### Elastic constant C33 and Poisson's ratio of crystals of space group I-4m2

This file covers 8 crystals of space group I-4m2. Their elastic constant C33 and Poisson's ratio are results of calculations with PET-OMAD-S in UPET, not measured values.

```json
[
  {"crystal": "MgZn2Te3", "C33 (GPa)": 60, "Poisson's ratio": 0.32},
  {"crystal": "GaIn4Sb5", "C33 (GPa)": 60, "Poisson's ratio": 0.29},
  {"crystal": "Ga2InP3", "C33 (GPa)": 106, "Poisson's ratio": 0.28},
  {"crystal": "AlIn2Bi2P", "C33 (GPa)": 62, "Poisson's ratio": 0.31},
  {"crystal": "MgHg2Te3", "C33 (GPa)": 42, "Poisson's ratio": 0.40},
  {"crystal": "Hg5SeS4", "C33 (GPa)": 65, "Poisson's ratio": 0.39},
  {"crystal": "MgCd2Te3", "C33 (GPa)": 47, "Poisson's ratio": 0.36},
  {"crystal": "Al2GaSb2As", "C33 (GPa)": 80, "Poisson's ratio": 0.27}
]
```

Crystals with a higher Poisson's ratio tend to have a lower elastic constant C33, although the relation is not strict. One case that departs from this is Hg5SeS4, whose Poisson's ratio of 0.39 exceeds the 0.29 of GaIn4Sb5, while its elastic constant C33 of 65 GPa is higher than the 60 GPa of GaIn4Sb5.